# Computed elastic constant C33 and volume per atom of crystals of two elements

This table covers 19 crystals of two elements. Their elastic constant C33 and volume per atom were obtained from calculations with MACE-MPA-0 in MACE.

```
crystal           C33 (GPa)  volume per atom (Å³)
Ba2Sr7 (P-3m1)           27                  56.0
Ta2Te5 (I4/mmm)          36                  50.6
LaNd (R-3m)              63                  36.2
La7Co3 (P6_3mc)          61                  27.8
AgSn3 (P-6m2)            60                  25.3
In2S3 (R-3c)            110                  22.6
RhPb (P6/mmm)           195                  21.5
Ge7C (P3m1)             139                  20.7
In3Ir2 (P-3m1)          217                  20.0
Al2S3 (R-3c)            173                  17.6
CdO (wurtzite)           97                  17.0
NbCu (NiAs type)        145                  16.8
HfFe (WC type)          166                  16.5
W6Mo (R-3)              541                  16.0
Al5Cu (R-3c)            104                  15.6
Ti5Ir3 (P4/mmm)         280                  15.1
FePd4 (R-3m)            275                  14.9
Ta5Co11 (P4mm)          261                  12.8
Rh2O3 (R-3c)            241                  10.9
```

The elastic constant C33 is highest for W6Mo, with 541 GPa, and lowest for Ba2Sr7, with 27 GPa. On the whole, the elastic constant C33 falls as the volume per atom rises, though the trend admits exceptions. One departure from the trend concerns RhPb and Al5Cu. The volume per atom is 21.5 Å³ for RhPb and 15.6 Å³ for Al5Cu, while the elastic constant C33 is 195 GPa and 104 GPa respectively, so the elastic constant C33 of RhPb is higher. Another counterexample is W6Mo, whose volume per atom is larger than that of Rh2O3 (16.0 Å³ against 10.9 Å³), while its elastic constant C33, at 541 GPa, is higher than the 241 GPa of Rh2O3.